Computed maximum zone-centre phonon frequency without LO shift, volume per atom and density for a set of crystals that contain manganese

The following table summarises calculated maximum zone-centre phonon frequency without LO shift, volume per atom and density for 12 crystals that contain manganese, obtained with MACE-MPA-0 in MACE.

```
crystal    structure  max. phonon at Γ, no LO shift (cm⁻¹)  volume per atom (Å³)  density (g/cm³)
Mn2HgS3         P3m1                                 275.7                24.048             4.68
Mn3Al4          Immm                                 425.6                13.838             4.68
MnCO3           R-3c                                1335.4                10.988             3.47
Mn2AlCu         Pmmm                                 288.1                13.033             6.38
Mn3Cu2O5        R-3m                                 378.7                10.654             5.80
NaScMn2O6      I-42m                                 620.6                10.388             4.38
MnCoIrSi       F-43m                                 290.7                12.496            11.10
Mn3Si       P6_3/mmc                                 273.3                11.040             7.25
Mn6GaInC2     P4/mmm                                 582.1                12.081             7.40
VMnP          P4/nmm                                 360.1                11.776             6.43
MnMoGe2         P2_1                                 240.7                14.866             8.27
Mn2SbCl        P-6m2                                 142.8                21.658             5.12
```

In these crystals, a higher maximum zone-centre phonon frequency without LO shift generally goes along with a smaller volume per atom. The trend does not hold for every pair. For Mn3Al4 the maximum zone-centre phonon frequency without LO shift is 425.6 cm⁻¹, higher than the 273.3 cm⁻¹ of Mn3Si, but the volume per atom of Mn3Al4 is 13.838 Å³, which is larger than the 11.040 Å³ found for Mn3Si. Comparing Mn2HgS3 with Mn3Si is instructive here: their maximum zone-centre phonon frequency without LO shift differs only slightly, 275.7 cm⁻¹ against 273.3 cm⁻¹, while their volume per atom is clearly different, 24.048 Å³ against 11.040 Å³.